Using SevenNet 0.13.0 with SevenNet-l3i5+D3(BJ), we calculated the Young's modulus and longitudinal speed of sound of 12 crystals that contain magnesium. The results are tabulated here.

<table>
<tr><th>crystal</th><th>Young's modulus (GPa)</th><th>longitudinal speed of sound (km/s)</th></tr>
<tr><td>Mg4ZnO5 (Immm)</td><td>245</td><td>8.215</td></tr>
<tr><td>SrMg3O4 (Pm-3m)</td><td>203</td><td>7.635</td></tr>
<tr><td>Mg2TiGeO6 (Cc)</td><td>111</td><td>6.617</td></tr>
<tr><td>MgHfTiO5 (C2/m)</td><td>166</td><td>6.565</td></tr>
<tr><td>MgSc2PbO6 (Imm2)</td><td>160</td><td>6.222</td></tr>
<tr><td>MgZnF4 (I4_1md)</td><td>108</td><td>6.222</td></tr>
<tr><td>CaMg2As2 (P-3m1)</td><td>82</td><td>5.363</td></tr>
<tr><td>Mg3ZnCd2Se3S3 (P31m)</td><td>42</td><td>4.371</td></tr>
<tr><td>CaMg2Sb2 (P-3m1)</td><td>53</td><td>4.202</td></tr>
<tr><td>MgHgS2 (P3m1)</td><td>41</td><td>3.858</td></tr>
<tr><td>CaMg2Bi2 (P-3m1)</td><td>40</td><td>3.219</td></tr>
<tr><td>Cs3MgCl5 (I4/mcm)</td><td>19</td><td>2.701</td></tr>
</table>

Where the Young's modulus is higher, the longitudinal speed of sound is usually higher too. For MgHfTiO5 and Mg2TiGeO6, the trend is reversed: 166 GPa against 111 GPa in Young's modulus, but 6.565 km/s against 6.617 km/s in longitudinal speed of sound, so the longitudinal speed of sound of MgHfTiO5 is lower. The highest Young's modulus in the table belongs to Mg4ZnO5 (245 GPa), the lowest to Cs3MgCl5 (19 GPa).